### Calculated mean nearest-neighbour distance, elastic constant C12 and elastic constant C44 for crystals that contain aluminium

This table holds calculated mean nearest-neighbour distance, elastic constant C12 and elastic constant C44 for 9 crystals that contain aluminium. The calculations used PET-OMAD-S and were run in UPET.

| crystal | mean nearest-neighbour distance (Å) | C12 (GPa) | C44 (GPa) |
|---|---|---|---|
| AlInSe3 (P6_3/mmc) | 2.553 | 71 | 34 |
| Li2AlPb (P4/mmm) | 2.881 | 6 | 31 |
| Y3Al2InN6 (P3m1) | 2.067 | 96 | 16 |
| AlB5Sb6 (P3m1) | 2.293 | 49 | 46 |
| ScAlGaInSe6 (R3) | 2.581 | 54 | 20 |
| AlMoN2 (P4/mmm) | 2.076 | 250 | 49 |
| Al4AsPS3 (P-6m2) | 2.423 | 80 | 3 |
| AlTlPt4P3I3 (P3m1) | 2.515 | 49 | 25 |
| Li3MgAl4 (P-4m2) | 2.783 | 13 | 25 |

Where the mean nearest-neighbour distance is larger, the elastic constant C12 is mostly lower. An exception to this is AlInSe3. Its mean nearest-neighbour distance (2.553 Å) is larger than that of AlB5Sb6 (2.293 Å), yet its elastic constant C12 (71 GPa) is higher than the 49 GPa of AlB5Sb6. The elastic constant C12 is highest for AlMoN2 (250 GPa) and lowest for Li2AlPb (6 GPa). The mean nearest-neighbour distance hardly differs between Y3Al2InN6 (2.067 Å) and AlMoN2 (2.076 Å), while the elastic constant C12 does: 96 GPa against 250 GPa.